Calculated densities of states near the Fermi level of crystals that contain copper

I run PBE calculations in CP2K 2026.2 for 10 crystals that contain copper, and the table shows the resulting densities of states near the Fermi level. No calculation goes into the mean atomic mass. The formula fixes it.

```json
[
  {"crystal": "AlCu", "structure": "P-1", "mean atomic mass (u)": 45.26, "DOS within 0.2 eV of the Fermi level (states/eV per atom)": 0.218},
  {"crystal": "RbMnCuN2", "structure": "P-4m2", "mean atomic mass (u)": 46.39, "DOS within 0.2 eV of the Fermi level (states/eV per atom)": 0.374},
  {"crystal": "ZnCuS2", "structure": "P-4m2", "mean atomic mass (u)": 48.26, "DOS within 0.2 eV of the Fermi level (states/eV per atom)": 0.667},
  {"crystal": "Al4CuPt", "structure": "I422", "mean atomic mass (u)": 61.09, "DOS within 0.2 eV of the Fermi level (states/eV per atom)": 0.383},
  {"crystal": "Ti2CuAg", "structure": "P4mm", "mean atomic mass (u)": 66.79, "DOS within 0.2 eV of the Fermi level (states/eV per atom)": 0.603},
  {"crystal": "Cu5Pd", "structure": "C2/m", "mean atomic mass (u)": 70.69, "DOS within 0.2 eV of the Fermi level (states/eV per atom)": 0.311},
  {"crystal": "Ni4CuAgSn2", "structure": "P4/mmm", "mean atomic mass (u)": 80.45, "DOS within 0.2 eV of the Fermi level (states/eV per atom)": 0.610},
  {"crystal": "GaCu6Pt", "structure": "P4/mmm", "mean atomic mass (u)": 80.76, "DOS within 0.2 eV of the Fermi level (states/eV per atom)": 0.351},
  {"crystal": "TlCuPb2O5", "structure": "P4/mmm", "mean atomic mass (u)": 84.70, "DOS within 0.2 eV of the Fermi level (states/eV per atom)": 0.402},
  {"crystal": "AlCuPt2", "structure": "I-4m2", "mean atomic mass (u)": 120.17, "DOS within 0.2 eV of the Fermi level (states/eV per atom)": 0.395}
]
```

AlCu has the lowest density of states near the Fermi level, 0.218 states/eV per atom, and ZnCuS2 the highest, 0.667 states/eV per atom. I see no clear relation between the mean atomic mass and the density of states near the Fermi level in this table. Compare Ni4CuAgSn2 and GaCu6Pt. Their mean atomic mass is nearly equal, 80.45 u against 80.76 u, yet the density of states near the Fermi level is 0.610 states/eV per atom for the one and 0.351 states/eV per atom for the other. Averaged over the crystals that contain aluminium, 3 in all, the density of states near the Fermi level is 0.332 states/eV per atom. For the rest it is 0.474 states/eV per atom.